Using Quantum ESPRESSO with LDA, I obtained the formation energy and volume per atom of 12 crystals that contain germanium, listed in the table below. The column with the mean atomic mass is determined by the formula of each crystal rather than by the calculations.

\begin{tabular}{lrrr}
\hline
crystal & formation energy (eV/atom) & volume per atom (Å³) & mean atomic mass (u) \\
\hline
Tl3Ge (P6\_3/mmc) & 0.17 & 24.98 & 171 \\
WMoSi2Ge2 (Amm2) & -0.30 & 13.82 & 80 \\
LaAlGe (I4\_1md) & -0.75 & 22.25 & 80 \\
CaRh2Ge2 (I4/mmm) & -0.86 & 17.05 & 78 \\
SiGe7 (P3m1) & 0.01 & 21.77 & 67 \\
PbGeO3 (Cm) & -1.54 & 14.30 & 66 \\
Sr3Ga3SiGe2H3 (R3) & -0.58 & 17.70 & 54 \\
SiGePb2O8 (Pm) & -1.72 & 10.92 & 54 \\
HfSi2Ge3N8 (C2) & -0.88 & 10.89 & 40 \\
SiGe5N8 (I-4) & -0.51 & 10.77 & 36 \\
Ca2TiGeN4 (I-4) & -1.29 & 13.26 & 32 \\
MgGeO3 (R-3) & -2.52 & 9.51 & 29 \\
\hline
\end{tabular}

- Looking at the mean atomic masses and volumes per atom together, a higher mean atomic mass is mostly accompanied by a larger volume per atom.
- For WMoSi2Ge2 and Sr3Ga3SiGe2H3, the trend is reversed: WMoSi2Ge2 has the higher mean atomic mass of the two (80 u and 54 u), but the volume per atom of WMoSi2Ge2 (13.82 Å³) is smaller than that of Sr3Ga3SiGe2H3 (17.70 Å³).
- The comparison of HfSi2Ge3N8 with Ca2TiGeN4 gives another exception. The mean atomic mass of HfSi2Ge3N8, 40 u, is higher than the 32 u of Ca2TiGeN4, whereas the volume per atom of HfSi2Ge3N8, 10.89 Å³, is smaller than the 13.26 Å³ of Ca2TiGeN4.
- A similar mean atomic mass does not imply a similar volume per atom, as SiGe7 and PbGeO3 show: their mean atomic masses are 67 u and 66 u, their volumes per atom 21.77 Å³ and 14.30 Å³.
- Of the crystals in the table, 3 contain oxygen. Their mean volume per atom is 11.58 Å³, while that of the others is 16.94 Å³.